### Table of extinction coefficient at 589 nm, minimum optical phonon frequency and maximum zone-centre phonon frequency without LO shift for crystals that contain tin

The table contains 12 crystals that contain tin. For each crystal it shows the extinction coefficient at 589 nm, minimum optical phonon frequency and maximum zone-centre phonon frequency without LO shift, calculated with PBEsol in VASP 6.6.1.

| crystal | extinction coefficient at 589 nm | min. optical phonon at Γ (cm⁻¹) | max. phonon at Γ, no LO shift (cm⁻¹) |
|---|---|---|---|
| Pd3Sn (Cu3Au type) | 4.8 | 114.36 | 207 |
| CdCu2SnSe4 (I-42m) | 0.8 | 44.71 | 225 |
| Au5Sn (R32) | 3.9 | 41.90 | 142 |
| MgSn2SeS2 (I4/mmm) | 2.0 | 30.61 | 265 |
| SiSn6O8 (F-43m) | 0.2 | -53.17 | 828 |
| Mg4ZnSnO6 (P-3m1) | 0.4 | -62.88 | 631 |
| SnPbO3 (cubic perovskite) | 0.0 | -114.44 | 677 |
| TiTaSn2O6 (Fm-3m) | 0.2 | -116.13 | 803 |
| ScTaSn2O6 (Fm-3m) | 0.2 | -184.33 | 863 |
| ZrGe2SnO6 (P4/mmm) | 0.1 | -235.20 | 811 |
| GeSnO3 (cubic perovskite) | 0.0 | -240.49 | 758 |
| Ba3SnO4 (Amm2) | 0.0 | -245.02 | 473 |

The mean extinction coefficient at 589 nm is 0.1 for the 8 crystals that contain oxygen and 2.9 for the crystals that do not. The table shows a tendency for the minimum optical phonon frequency to increase with the extinction coefficient at 589 nm. Some crystals do not fit this tendency. The tendency does not hold for ScTaSn2O6 and SnPbO3. For ScTaSn2O6, the extinction coefficient at 589 nm is 0.2 and the minimum optical phonon frequency is -184.33 cm⁻¹. For SnPbO3, they are 0.0 and -114.44 cm⁻¹. So ScTaSn2O6 has the higher extinction coefficient at 589 nm but the lower minimum optical phonon frequency. A reminder on reading the phonon table: negative entries are not real negative frequencies but imaginary ones. Where they appear, the structure is not stable in this form.